# Table of change in volume per atom, distance to the site's neighbours and maximum atomic spin moment for point defects in crystals that contain indium

The following table reports calculated change in volume per atom, distance to the site's neighbours and maximum atomic spin moment for 6 point defects in crystals that contain indium. The calculations were made with PBEsol, and VASP 6.6.1 was used throughout.

```
crystal     crystal structure    defect  change in volume (%)  mean distance to neighbours (Å)  max. spin moment of an atom (μB)
AlGa2In3N6                 Cm   5.56% C                   0.5                             2.07                              0.24
AlGaIn2O6               P-6m2    25% Mg                  −1.6                             2.14                              0.29
In2S3                      Cc    25% Mg                   1.0                             2.45                              0.33
Al2GaInO6                  R3   16.7% N                   2.1                             2.03                              0.49
InBO3                    R-3c   16.7% N                   2.3                             1.45                              0.55
Ga3InN4                  P3m1  8.33% Mn                   0.2                             1.97                              3.46
```

The largest distance to the site's neighbours in the table belongs to In2S3 with 25% Mg (2.45 Å). The smallest is that of InBO3 with 16.7% N (1.45 Å). The maximum atomic spin moment generally decreases as the distance to the site's neighbours increases. Where the distance to the site's neighbours is larger, the maximum atomic spin moment is for the most part smaller.

Compare In2S3 with 25% Mg and AlGa2In3N6 with 5.56% C: the distance to the site's neighbours is larger for In2S3 with 25% Mg (2.45 Å against 2.07 Å), whereas the maximum atomic spin moment of In2S3 with 25% Mg is larger (0.33 μB against 0.24 μB). This does not follow the tendency. The 3 crystals that contain oxygen have a mean distance to the site's neighbours of 1.87 Å, while the remaining crystals have a mean of 2.16 Å.